The band gaps shown here were calculated for 14 crystals of space group Ama2 with GPAW at the HSE06@PBE level. Structure relaxation had been done beforehand with PBEsol. Unlike the other values, the mean atomic mass comes directly from the formula.

| crystal | mean atomic mass (u) | band gap (eV) |
|---|---|---|
| GaTlTeSe | 120.2 | 0.732 |
| ZnIn2Se4 | 87.3 | 1.631 |
| CdAg2SiSe4 | 84.0 | 1.199 |
| In2AsP | 83.9 | 0.769 |
| Al2CdTe2Se2 | 82.8 | 1.368 |
| ZnGa2Se4 | 74.4 | 1.742 |
| In2PbO4 | 71.5 | 3.549 |
| SrTaNO2 | 62.9 | 2.433 |
| Ga4As2PN | 59.2 | 1.166 |
| Ga2PbO4 | 58.7 | 4.728 |
| Al2PbO4 | 46.5 | 5.204 |
| Ga2SnO4 | 46.0 | 4.063 |
| Mg2SiSnN4 | 31.4 | 2.171 |
| SiO2 | 20.0 | 7.494 |

The band gap ranges from 0.732 eV for GaTlTeSe to 7.494 eV for SiO2. A higher mean atomic mass tends to come with a smaller band gap. The trend does not always hold. ZnIn2Se4 has a higher mean atomic mass than Ga4As2PN (87.3 u against 59.2 u), yet its band gap is larger: 1.631 eV compared with 1.166 eV. The values Al2PbO4 5.204 eV, Ga2PbO4 4.728 eV, In2PbO4 3.549 eV show the band gap falling at each step down the group. Similar mean atomic mass does not mean similar band gap: Ga4As2PN and Ga2PbO4 have mean atomic masses of 59.2 u and 58.7 u, yet band gaps of 1.166 eV and 4.728 eV.